Crystals that contain aluminium: maximum atomic spin moments

For 7 crystals that contain aluminium, maximum atomic spin moments were calculated with PBE using GPAW 26.7.0. The results are given below. The crystal structures were relaxed with LDA beforehand. The column for mean atomic mass is computed from the formula alone.

```
crystal	structure	max. spin moment of an atom (μB)	mean atomic mass (u)
VAlFeCo	F-43m	0.56	48
AlFe2Mo	Heusler	0.44	59
NbAlCo6	P4/mmm	0.77	59
AlCo2Mo	Heusler	1.13	60
Mn2Al2GePb	P4mm	1.71	74
Al7CoCu4Ir4	Cmm2	1.69	79
Mn2Al2SnPb	P4mm	1.75	82
```

Maximum atomic spin moment and mean atomic mass tend to move together here. Crystals with a larger maximum atomic spin moment mostly show a higher mean atomic mass. The tendency does not hold for VAlFeCo compared with AlFe2Mo. With maximum atomic spin moment values of 0.56 μB and 0.44 μB, their mean atomic masses are 48 u and 59 u, so the mean atomic mass of VAlFeCo is lower. Mn2Al2SnPb has the largest maximum atomic spin moment, at 1.75 μB. AlFe2Mo has the smallest, at 0.44 μB.